**Calculated elastic constant C33, lattice parameter c and density for crystals of space group I-42d that contain sulfur**

Calculations with PET-OMat-S in UPET gave elastic constant C33, lattice parameter c and density for 8 crystals of space group I-42d that contain sulfur, as tabulated below.

```
crystal  C33 (GPa)   c (Å)  density (g/cm³)
NaGaS2          31   9.483              2.7
NaInS2          29  10.727              3.0
LiGaS2          65  10.424              2.9
LiAlS2          65  10.304              2.0
LiInS2          54  11.270              3.3
AgGaS2          72  10.590              4.5
MgHgS2          68  11.745              4.8
Ga2SiS         100  11.384              3.7
```

MgHgS2 has the highest density, 4.8 g/cm³, and LiAlS2 the lowest, 2.0 g/cm³. In most pairs of crystals, the one with the higher density also has the larger lattice parameter c. AgGaS2 and LiInS2 run against this tendency. AgGaS2 has the higher density, 4.5 g/cm³ against 3.3 g/cm³, yet its lattice parameter c is smaller: 10.590 Å against 11.270 Å. Down the group, density rises at each step: LiAlS2 2.0 g/cm³, LiGaS2 2.9 g/cm³, LiInS2 3.3 g/cm³. Mean density is 2.7 g/cm³ for the 3 crystals that contain lithium and 3.7 g/cm³ for the rest.